This table gives calculated values, not measured ones: the mean nearest-neighbour distance, formation energy and density of 10 crystals of space group Cm, obtained with r2SCAN in GPAW. The formula alone fixes the mean atomic mass, so this column is not a calculated result.

| crystal | mean nearest-neighbour distance (Å) | formation energy (eV/atom) | density (g/cm³) | mean atomic mass (u) |
|---|---|---|---|---|
| GeSn2Pb3 | 2.767 | 0.129 | 7.17 | 155.27 |
| GaIn5Sb3As3 | 2.641 | -0.301 | 5.59 | 102.82 |
| ZrSnSe2S2 | 2.589 | -1.027 | 4.69 | 72.00 |
| Ga4Sb3As | 2.557 | -0.279 | 5.49 | 89.89 |
| HfTaSi3Ge | 2.552 | -0.346 | 8.93 | 86.05 |
| AlIn3As4 | 2.547 | -0.451 | 5.18 | 83.89 |
| Si3Ge4Sn | 2.431 | 0.079 | 4.44 | 61.69 |
| Si7Ge5 | 2.379 | 0.423 | 3.65 | 46.65 |
| CoNi4Pt2RuSi8 | 2.320 | -0.518 | 8.04 | 63.10 |
| TiCu4GeSe3S3 | 2.296 | -0.585 | 4.90 | 58.98 |

The mean nearest-neighbour distance ranges from 2.296 Å for TiCu4GeSe3S3 to 2.767 Å for GeSn2Pb3. A higher mean atomic mass tends to go with a larger mean nearest-neighbour distance in this table. Counter to this tendency, the mean nearest-neighbour distance of HfTaSi3Ge (2.552 Å) is smaller than that of ZrSnSe2S2 (2.589 Å), even though the mean atomic mass of HfTaSi3Ge is higher (86.05 u vs 72.00 u).